**The work function and density of states near the Fermi level of films with (311) faces**

For 6 films with (311) faces, the work function and density of states near the Fermi level were calculated with PBEsol, using SIESTA. The table collects the results. All calculations start from structures that had been relaxed with r2SCAN.

```
crystal     crystal structure    film  work function (eV)  DOS within 0.2 eV of the Fermi level (states/eV per atom)
GaFe3(311)         Cu3Au type   6.5 Å                 4.1                                                      0.831
Al2Pt(311)       antifluorite  14.2 Å                 4.2                                                      0.430
Cu3Pt(311)         Cu3Au type   5.5 Å                 4.6                                                      0.360
InPt3(311)         Cu3Au type   6.0 Å                 4.8                                                      0.859
NiSi2(311)           fluorite   9.8 Å                 4.9                                                      0.286
Pt(311)                   fcc   7.1 Å                 5.7                                                      1.705
```

The work function ranges from 4.1 eV for GaFe3(311) to 5.7 eV for Pt(311). For these crystals, the work function and the density of states near the Fermi level appear unrelated.